The table below lists 15 point defects in crystals that contain selenium with their distance to the site's neighbours and change in volume per atom. All values were calculated with SevenNet-0+D3(BJ) in SevenNet 0.13.0.

| crystal | crystal structure | defect | mean distance to neighbours (Å) | change in volume (%) |
|---|---|---|---|---|
| Sb4SeS5 | Cm | Pb-doped, cell of 30 atoms | 2.9530 | 0.85 |
| TiSnSe2S2 | P3m1 | As-doped, cell of 24 atoms | 2.6120 | 1.23 |
| Mo2Te2SeS | P3m1 | 25% Sb | 2.7613 | −0.43 |
| Ga8Se5S3 | P3m1 | 12.5% Si | 2.4244 | −1.61 |
| Ga4Se3S | P3m1 | Pb-doped, cell of 32 atoms | 2.7176 | 1.65 |
| Se | P3_221 | 3.7% Bi | 2.8303 | 0.08 |
| WSeS | P3m1 | Sb-doped, cell of 36 atoms | 2.6979 | 0.93 |
| GaAgSe2 | I-42d | Cd-doped, cell of 40 atoms | 2.6249 | 1.03 |
| ZrHf3Se8 | P-3m1 | 4.17% I | 2.9398 | 1.42 |
| GaInSeS | P-6m2 | 12.5% Pb | 2.7433 | 1.42 |
| GaSe | P6_3/mmc | Al-doped, cell of 32 atoms | 2.6063 | −1.72 |
| SbSeI | P2_1/c | Te-doped, cell of 36 atoms | 2.9619 | −0.71 |
| Cd8Se3S5 | P3m1 | 4.17% Al | 2.4124 | −1.13 |
| Bi6TeSe5 | P3m1 | Cl-doped, cell of 36 atoms | 2.9418 | 0.22 |
| MnGa2Se4 | I-4 | 10% Ge | 2.4325 | 0.39 |

There is no clear connection between the distance to the site's neighbours and the change in volume per atom of these crystals. Of all crystals here, Cd8Se3S5 with 4.17% Al comes out with the smallest distance to the site's neighbours, 2.4124 Å. At the other end is Te-doped SbSeI, with 2.9619 Å. As-doped TiSnSe2S2 and Al-doped GaSe have nearly the same distance to the site's neighbours (2.6120 Å and 2.6063 Å), but clearly different values of the change in volume per atom: 1.23 % and −1.72 %. Among the entries, 6 crystals contain gallium. Their distance to the site's neighbours averages 2.5915 Å, and that of the other crystals 2.7900 Å.